## Table of work function, density of states near the Fermi level and mean nearest-neighbour distance for films that contain silicon

Listed below are 12 films that contain silicon with their work function, density of states near the Fermi level and mean nearest-neighbour distance. All values were calculated with PBEsol in VASP.

```
crystal           crystal structure                     film  work function (eV)  DOS within 0.2 eV of the Fermi level (states/eV per atom)  mean nearest-neighbour distance (Å)
NiRuSi(10-10)                 P-62m                   11.5 Å                5.04                                                       1.01                                 2.38
CoNi2Si3(010)                     –  10 Å, Co at the surface                4.99                                                       0.41                                 2.29
Fe2Pt3Si(110)                     –  11 Å, Si at the surface                4.90                                                       0.58                                 2.60
CoNi2Si6(10-10)               P-3m1                    9.8 Å                4.85                                                       0.33                                 2.28
Nb3GaSi3As2(100)                  –  10 Å, Ga at the surface                4.48                                                       0.76                                 2.57
Ta2W5Si5Ge3(100)                  –   8 Å, Ta at the surface                4.44                                                       0.69                                 2.59
HfTa2Si6(001)                  C222                   19.9 Å                4.23                                                       0.39                                 2.59
CoCuSiGe(010)                Pmc2_1                    5.7 Å                4.14                                                       0.76                                 2.31
TiTaNi2Si4(001)                   –  10 Å, Ta at the surface                4.13                                                       0.64                                 2.35
V2SiC(11-20)                   R-3m                    8.6 Å                4.10                                                       0.77                                 2.11
Ti3AlSi2(100)                     –  10 Å, Al at the surface                3.38                                                       0.68                                 2.47
TiSi(100)                         –  13 Å, Si at the surface                2.98                                                       0.53                                 2.45
```

The density of states near the Fermi level is highest for NiRuSi(10-10) (1.01 states/eV per atom) and lowest for CoNi2Si6(10-10) (0.33 states/eV per atom). No clear tendency is found when the mean nearest-neighbour distance is compared with the density of states near the Fermi level in this set. A mean density of states near the Fermi level of 0.50 states/eV per atom is found for the 3 crystals that contain cobalt, compared with 0.67 states/eV per atom for the rest.